This table records the maximum zone-centre phonon frequency without LO shift, elastic constant C12 and density calculated for 6 crystals of space group I4/mmm that contain sulfur. GPAW was used with PBEsol throughout.

| crystal | max. phonon at Γ, no LO shift (cm⁻¹) | C12 (GPa) | density (g/cm³) |
|---|---|---|---|
| Ga3SbS4 | 199.48 | 41.55 | 4.95 |
| SnPb2SeS2 | 166.64 | 62.45 | 7.27 |
| Pb3SeS2 | 184.25 | 61.07 | 7.98 |
| MgPb2SeS2 | 267.14 | 52.25 | 6.70 |
| Na6SeS2 | 257.47 | 17.54 | 2.17 |
| Li6SeS2 | 479.56 | 18.17 | 2.11 |

In most cases, a higher maximum zone-centre phonon frequency without LO shift went with a lower density. One counterexample was Pb3SeS2, whose maximum zone-centre phonon frequency without LO shift of 184.25 cm⁻¹ was higher than that of SnPb2SeS2, at 166.64 cm⁻¹. Its density, 7.98 g/cm³, was nevertheless higher than the 7.27 g/cm³ found for SnPb2SeS2. A mean maximum zone-centre phonon frequency without LO shift of 206.01 cm⁻¹ was found for the 3 crystals that contain lead, compared with 312.17 cm⁻¹ for the remaining ones.